# Carbon-doped crystals: change in volume per atom and distance to the site's neighbours

In this experiment 16 carbon-doped crystals were calculated with GFN1-xTB in tblite 0.8.0, and their change in volume per atom and distance to the site's neighbours are set out below.

| crystal | crystal structure | defect | change in volume (%) | mean distance to neighbours (Å) |
|---|---|---|---|---|
| Ti4MoN5 | C2/m | C-doped, cell of 30 atoms | 0.305 | 2.13 |
| SiGe3 | P3m1 | C-doped, cell of 32 atoms | -2.952 | 2.21 |
| Si7Sn | P-43m | C-doped, cell of 32 atoms | -3.846 | 2.10 |
| Si2Ge3Sn | I-4m2 | C-doped, +1% biaxial strain in the (001) plane, cell of 30 atoms | -3.259 | 2.11 |
| Ge | diamond | C-doped, cell of 32 atoms | -3.647 | 2.17 |
| BN | wurtzite | C-doped, cell of 36 atoms | 0.761 | 1.58 |
| GaAs | wurtzite | C-doped, cell of 36 atoms | -3.529 | 2.15 |
| Ti2N | P4_2/mnm | C-doped, cell of 24 atoms | 0.549 | 2.10 |
| SiGe2Sn | P-4m2 | C-doped, cell of 32 atoms | -4.300 | 2.12 |
| Si2GeSn | P3m1 | C-doped, cell of 32 atoms | -4.452 | 2.15 |
| Al2Ga3SbAs4 | R3m | C-doped, cell of 30 atoms | -4.779 | 2.10 |
| HfTi4N5 | C2/m | C-doped, cell of 30 atoms | 0.898 | 2.11 |
| SiGe | Imm2 | C-doped, −1.2% biaxial strain in the (110) plane, cell of 32 atoms | -2.783 | 2.03 |
| GaAlAs2 | P-4m2 | C-doped, cell of 32 atoms | -3.630 | 2.08 |
| Si5Sn | Imm2 | C-doped, cell of 30 atoms | -5.498 | 2.06 |
| Al2Ga3As5 | Cm | C-doped, cell of 30 atoms | -3.898 | 2.09 |

Of the crystals in the table, C-doped HfTi4N5 has the largest change in volume per atom, at 0.898 %, and C-doped Si5Sn the smallest, at -5.498 %. The change in volume per atom and the distance to the site's neighbours show no evident connection here.